For 16 crystals that contain carbon we computed the mean nearest-neighbour distance and density with GFN1-xTB in tblite, and the results are collected in the table. The mean atomic mass is included for reference and is simply worked out from the formula of each crystal.

| crystal | structure | mean nearest-neighbour distance (Å) | density (g/cm³) | mean atomic mass (u) |
|---|---|---|---|---|
| ZnC6 | P6/mmm | 1.735 | 2.173 | 19.6 |
| LiC12 | P6/mmm | 1.497 | 2.264 | 11.6 |
| LiInC12 | P6/mmm | 1.622 | 2.901 | 19.0 |
| Si2C3 | I-4m2 | 1.853 | 3.055 | 18.4 |
| NbSi7C8 | R3m | 1.939 | 3.451 | 24.1 |
| Si2GeC | Ama2 | 2.016 | 3.532 | 35.2 |
| Si5Sn2C | R3m | 2.264 | 3.841 | 48.7 |
| Si4GeSnC4 | P3m1 | 1.977 | 4.359 | 35.2 |
| SiGe2C2 | Cm | 1.956 | 4.450 | 39.5 |
| Si3SnC4 | Amm2 | 1.930 | 4.460 | 31.4 |
| Ti2CN | P4/nmm | 2.068 | 5.306 | 30.4 |
| Ti2CN | Cm | 2.093 | 5.309 | 30.4 |
| Ge2C | P3m1 | 2.097 | 5.325 | 52.4 |
| TiVC2 | Imma | 2.070 | 5.629 | 30.7 |
| V3CN2 | C2/m | 2.019 | 6.329 | 32.1 |
| HfTi4CN4 | R3m | 2.088 | 7.561 | 43.8 |

Among these crystals, LiC12 has the smallest mean nearest-neighbour distance, 1.497 Å, while Si5Sn2C has the largest mean nearest-neighbour distance, 2.264 Å. Most crystals with a higher density also show a larger mean nearest-neighbour distance, but this holds as a tendency rather than a rule. The tendency does not hold for V3CN2 and Si5Sn2C. The density of V3CN2 is higher, 6.329 g/cm³ compared with 3.841 g/cm³, but its mean nearest-neighbour distance, 2.019 Å, is smaller than that of Si5Sn2C, 2.264 Å.